The 13 crystals that contain barium in the table were treated with MACE-MPA-0 in MACE, and their formation energy, density and volume per atom are given as calculated.

```
crystal,formation energy (eV/atom),density (g/cm³),volume per atom (Å³)
BaSrHf2O6 (P4_2/mcm),-3.53,7.79,14.46
BaSrPt2O6 (P-6m2),-1.58,7.64,15.45
BaHfCuO4 (I4mm),-2.42,7.60,13.84
BaZrNbPbO6 (P4/nmm),-2.72,7.08,14.64
Ba2PbO4 (I4/mmm),-2.12,7.02,18.44
Ba3Zr2HfO9 (Cmmm),-3.43,6.66,15.24
BaSrScTaO6 (P4_2/mmc),-3.34,6.48,14.02
BaIn4 (I4/mmm),-0.37,6.38,31.06
BaSnO3 (R32),-2.11,6.04,16.73
BaCaYTaO6 (F-43m),-3.22,5.98,15.09
BaGe5 (P6/mmm),-0.16,5.95,23.29
Ba3SrNb2O9 (P-3m1),-2.98,5.59,16.42
BaZrS3 (P6_3/mmc),-1.76,4.06,26.55
```

Crystals with a larger volume per atom tend to have a higher formation energy as well. One departure from this trend concerns Ba3Zr2HfO9 and BaHfCuO4. Although the volume per atom of Ba3Zr2HfO9 is larger (15.24 Å³ versus 13.84 Å³), its formation energy is lower (-3.43 eV/atom versus -2.42 eV/atom). Although the volume per atom is almost equal for the two crystals (15.45 Å³ for BaSrPt2O6, 15.24 Å³ for Ba3Zr2HfO9), they differ clearly in formation energy (-1.58 eV/atom against -3.43 eV/atom).